**Crystals of space group P-43m: computed band gaps**

Below you find the band gaps for 12 crystals of space group P-43m. The numbers are calculated values. We used LAK in VASP. We did not relax the structures with the same method. That step was done with r2SCAN. No calculation is behind the mean atomic mass. You can read it off the formula.

\begin{tabular}{lrr}
\hline
crystal & band gap (eV) & mean atomic mass (u) \\
\hline
In4Bi3Sb & 0.00 & 151 \\
Y4Sb2Te3 & 0.16 & 109 \\
ZnHg3S4 & 0.68 & 99 \\
Y4Sb2Se3 & 0.21 & 93 \\
Zr3HfSe8 & 0.96 & 90 \\
HfTi3Se8 & 0.42 & 79 \\
Y4Sb2S3 & 0.21 & 77 \\
Hf3SiO8 & 4.99 & 58 \\
Si3Ge5 & 1.05 & 56 \\
Cu3AsS4 & 0.00 & 49 \\
Si4Ge3C & 0.00 & 43 \\
Be3CuS4 & 0.00 & 27 \\
\hline
\end{tabular}

In this table, the mean atomic mass and the band gap show no clear relation. The mean band gap is 2.12 eV for the 3 crystals that contain hafnium. It is 0.26 eV for all the others.